This table records the minimum direct gaps calculated for 14 crystals that contain selenium. VASP was used with LAK throughout. Before these calculations, all structures had been relaxed with r2SCAN. The mean atomic mass was taken from the formula and was not calculated.

```json
[
  {"crystal": "Mg5PbSe3S3", "structure": "Cm", "mean atomic mass (u)": 55.2, "minimum direct gap (eV)": 2.911},
  {"crystal": "Cu2ZnSnSe4", "structure": "I-42m", "mean atomic mass (u)": 78.4, "minimum direct gap (eV)": 0.203},
  {"crystal": "Be4CdSe2S3", "structure": "R3m", "mean atomic mass (u)": 40.3, "minimum direct gap (eV)": 2.866},
  {"crystal": "Cd6SeS5", "structure": "P3m1", "mean atomic mass (u)": 76.1, "minimum direct gap (eV)": 1.575},
  {"crystal": "Pb4SeS3", "structure": "Pmmm", "mean atomic mass (u)": 125.5, "minimum direct gap (eV)": 1.002},
  {"crystal": "SnPb2Se3", "structure": "I4/mmm", "mean atomic mass (u)": 128.3, "minimum direct gap (eV)": 0.429},
  {"crystal": "Zn2CdHgTe2Se2", "structure": "Cmm2", "mean atomic mass (u)": 107.1, "minimum direct gap (eV)": 0.769},
  {"crystal": "Ge2Se3S", "structure": "C2", "mean atomic mass (u)": 69.0, "minimum direct gap (eV)": 2.568},
  {"crystal": "Mg6CdTe4Se3", "structure": "R3m", "mean atomic mass (u)": 71.8, "minimum direct gap (eV)": 2.012},
  {"crystal": "Pb3TeSe2", "structure": "Immm", "mean atomic mass (u)": 151.2, "minimum direct gap (eV)": 0.929},
  {"crystal": "Zn2CdSe2S", "structure": "Imm2", "mean atomic mass (u)": 72.2, "minimum direct gap (eV)": 2.120},
  {"crystal": "Pb3Se2S", "structure": "P-3m1", "mean atomic mass (u)": 135.3, "minimum direct gap (eV)": 1.033},
  {"crystal": "ZnSn4Se5", "structure": "I4/mmm", "mean atomic mass (u)": 93.5, "minimum direct gap (eV)": 0.936},
  {"crystal": "Na3SeO4F", "structure": "I4/mcm", "mean atomic mass (u)": 25.7, "minimum direct gap (eV)": 4.590}
]
```

- Of the crystals in the table, Na3SeO4F had the largest minimum direct gap, at 4.590 eV, and Cu2ZnSnSe4 the smallest, at 0.203 eV.
- Where the minimum direct gap was larger, the mean atomic mass was usually lower.
- The tendency did not hold for Pb3Se2S and Cu2ZnSnSe4. Pb3Se2S had a minimum direct gap of 1.033 eV and a mean atomic mass of 135.3 u, while Cu2ZnSnSe4 had 0.203 eV and 78.4 u, so the larger minimum direct gap came with the higher mean atomic mass.
- Splitting the table into the 3 crystals that contain tin and the rest gave mean minimum direct gaps of 0.523 eV and 2.034 eV.